# Computed formation energy, density and density of states near the Fermi level for crystals that contain tantalum

For 11 crystals that contain tantalum, the formation energy, density and density of states near the Fermi level were obtained from PBE calculations in Quantum ESPRESSO 7.5 and are collected in the following table.

| crystal | structure | formation energy (eV/atom) | density (g/cm³) | DOS within 0.2 eV of the Fermi level (states/eV per atom) |
|---|---|---|---|---|
| Ta6PdPt | P4/mmm | -0.192 | 16.588 | 0.96 |
| ZrTaF6 | Fm-3m | -2.858 | 4.398 | 0.87 |
| Ta3Nb2Ru5 | P2/m | -0.332 | 12.825 | 0.61 |
| ZrTaSi2 | Pmm2 | -0.362 | 8.027 | 0.53 |
| Ta3C2 | R3m | -0.572 | 14.581 | 0.43 |
| TaMoN2 | P6_3/mmc | -0.662 | 12.091 | 0.33 |
| TaSbS2 | P-6m2 | -0.750 | 7.203 | 0.31 |
| MgTaO3 | cubic perovskite | -2.228 | 6.574 | 0.31 |
| TaNbC | P3m1 | -0.606 | 11.263 | 0.29 |
| TiTa2Si6 | C222 | -0.518 | 7.360 | 0.24 |
| TaNbN2 | Pmma | -1.110 | 11.691 | 0.19 |

Among the crystals considered, Ta6PdPt has the highest formation energy, at -0.192 eV/atom, while the lowest formation energy, -2.858 eV/atom, is obtained for ZrTaF6. A higher formation energy is generally accompanied by a higher density, although the trend is not strict. An exception is found for ZrTaSi2 and TaMoN2. The formation energy of ZrTaSi2 is higher (-0.362 eV/atom against -0.662 eV/atom), yet its density is lower (8.027 g/cm³ against 12.091 g/cm³).